### Mean nearest-neighbour distance and surface energy of films with (11-20) faces

The table lists mean nearest-neighbour distance and surface energy for 14 films with (11-20) faces, all calculated with PET-OMAD-S+D3(BJ) in UPET.

| crystal | crystal structure | film | mean nearest-neighbour distance (Å) | surface energy (J/m²) |
|---|---|---|---|---|
| MgGeSe3(11-20) | R3c | 6.6 Å | 2.3868 | 0.3 |
| Zn4CdTe2Se3(11-20) | R3m | 4.2 Å | 2.4446 | 0.5 |
| ZnCdSe2(11-20) | R3m | 8.1 Å | 2.4397 | 0.6 |
| ZnSe(11-20) | wurtzite | 7.9 Å | 2.3776 | 0.6 |
| Zn4CdS5(11-20) | R3m | 7.7 Å | 2.2797 | 0.7 |
| Ga2InAs2P(11-20) | P3m1 | 4.0 Å | 2.3900 | 0.8 |
| Ga5As4P(11-20) | R3m | 4.0 Å | 2.3726 | 0.8 |
| Al2InP3(11-20) | P3m1 | 8.0 Å | 2.3565 | 1.1 |
| Al2PN(11-20) | P3m1 | 5.2 Å | 1.9637 | 1.1 |
| Al2AsP(11-20) | R3m | 6.0 Å | 2.3580 | 1.2 |
| AlP(11-20) | wurtzite | 11.6 Å | 2.3279 | 1.2 |
| Al2CS(11-20) | R3m | 10.4 Å | 1.9980 | 1.6 |
| B3SbAs2(11-20) | P3m1 | 5.2 Å | 2.0520 | 1.8 |
| InN(11-20) | wurtzite | 7.2 Å | 2.0936 | 1.8 |

Zn4CdTe2Se3(11-20) has the largest mean nearest-neighbour distance, at 2.4446 Å. Al2PN(11-20) has the smallest, at 1.9637 Å. On the whole, crystals with a higher surface energy have a smaller mean nearest-neighbour distance, though not without exception. The trend fails for Al2AsP(11-20) and Zn4CdS5(11-20). Although the surface energy of Al2AsP(11-20) is higher (1.2 J/m², against 0.7 J/m²), its mean nearest-neighbour distance is larger, at 2.3580 Å against 2.2797 Å. InN(11-20) and Al2PN(11-20) also go against the trend. InN(11-20) has the higher surface energy (1.8 J/m² against 1.1 J/m²), yet its mean nearest-neighbour distance is larger (2.0936 Å against 1.9637 Å).